## Single layers: effective hole mass, band gap and mean nearest-neighbour distance

With revTPSS in VASP, the effective hole mass, band gap and mean nearest-neighbour distance were calculated for 12 single layers. The table collects the results.

```
crystal      hole mass (mₑ)  band gap (eV)  mean nearest-neighbour distance (Å)
PbSe                   0.13           1.38                                2.805
AgBiSb2Se6             0.26           0.74                                2.591
W2MoTe3Se2S            0.56           1.43                                2.546
Pb8SeS7                0.17           1.67                                2.697
W2MoTeSe2S3            0.56           1.63                                2.461
Pb8Se5S3               0.15           1.47                                2.758
AgBiP2Se6              0.95           1.63                                2.334
Ge2Bi2S5               2.87           0.71                                2.720
Pb2SeS                 0.15           1.50                                2.742
W2MoTe4Se2             0.53           1.32                                2.629
AgBiAs2Se6             0.31           0.93                                2.441
PbS                    0.17           1.74                                2.682
```

At the top end of the mean nearest-neighbour distance range stands PbSe with 2.805 Å. The bottom end is AgBiP2Se6 with 2.334 Å. Sorting by mean nearest-neighbour distance brings out a trend: the effective hole mass is mostly smaller where the mean nearest-neighbour distance is larger, even if not in every case. One exception is Ge2Bi2S5: its mean nearest-neighbour distance is larger than that of AgBiAs2Se6 (2.720 Å against 2.441 Å), yet its effective hole mass is larger, at 2.87 mₑ against 0.31 mₑ.